The following table presents the formation energy, mean nearest-neighbour distance and density of 15 crystals of space group Cc, as calculated with PET-OMAD-S using UPET 0.3.1. The mean atomic mass requires no calculation of the crystal, since it is fixed by the chemical formula.

| crystal | mean atomic mass (u) | formation energy (eV/atom) | mean nearest-neighbour distance (Å) | density (g/cm³) |
|---|---|---|---|---|
| Si3Ge | 39.22 | 0.122 | 2.357 | 3.50 |
| In2CdSnAs3P | 89.56 | -0.131 | 2.575 | 5.43 |
| Si2PbN4 | 45.63 | -0.266 | 1.782 | 6.39 |
| TiSi2N4 | 22.87 | -1.182 | 1.750 | 3.67 |
| HfSi2N4 | 41.53 | -1.266 | 1.760 | 6.50 |
| Al2GaP3 | 36.10 | -0.510 | 2.361 | 2.95 |
| Si3Ge3N8 | 29.59 | -0.710 | 1.762 | 4.30 |
| ScAl3N4 | 22.74 | -1.505 | 1.911 | 3.34 |
| PdPt3Si2Ge2 | 111.64 | -0.620 | 2.454 | 12.01 |
| GaAl3As4 | 56.29 | -0.398 | 2.457 | 4.09 |
| Al2GaAs3 | 58.08 | -0.387 | 2.457 | 4.22 |
| Zn2P3C2N | 32.71 | 0.428 | 1.639 | 2.72 |
| Ga3AlAs4 | 66.98 | -0.335 | 2.451 | 4.88 |
| Pd4Ge2SnPb | 112.11 | -0.466 | 2.568 | 10.47 |
| ZrSi2N4 | 29.06 | -1.241 | 1.764 | 4.50 |

The mean nearest-neighbour distance ranges from 1.639 Å for Zn2P3C2N to 2.575 Å for In2CdSnAs3P. The mean nearest-neighbour distance and the mean atomic mass vary largely in the same direction: a larger mean nearest-neighbour distance usually coincides with a higher mean atomic mass.

One deviation concerns ScAl3N4 and HfSi2N4. The mean nearest-neighbour distance is larger for ScAl3N4, at 1.911 Å against 1.760 Å, but the mean atomic mass of ScAl3N4, 22.74 u, is lower than that of HfSi2N4, 41.53 u. Another exception concerns Al2GaP3, whose mean nearest-neighbour distance of 2.361 Å is larger than the 1.782 Å of Si2PbN4, while its mean atomic mass of 36.10 u is nonetheless lower than the 45.63 u of Si2PbN4. For the crystals TiSi2N4 1.750 Å, ZrSi2N4 1.764 Å, HfSi2N4 1.760 Å, related by substitution of one element down a group of the periodic table, the mean nearest-neighbour distance follows no monotonic course. Although the mean nearest-neighbour distance of PdPt3Si2Ge2 (2.454 Å) is close to that of Al2GaAs3 (2.457 Å), the two crystals differ markedly in mean atomic mass: 111.64 u against 58.08 u. Whether each of these crystals can be made is not settled by calculations of this type, and some have so far been described only on paper.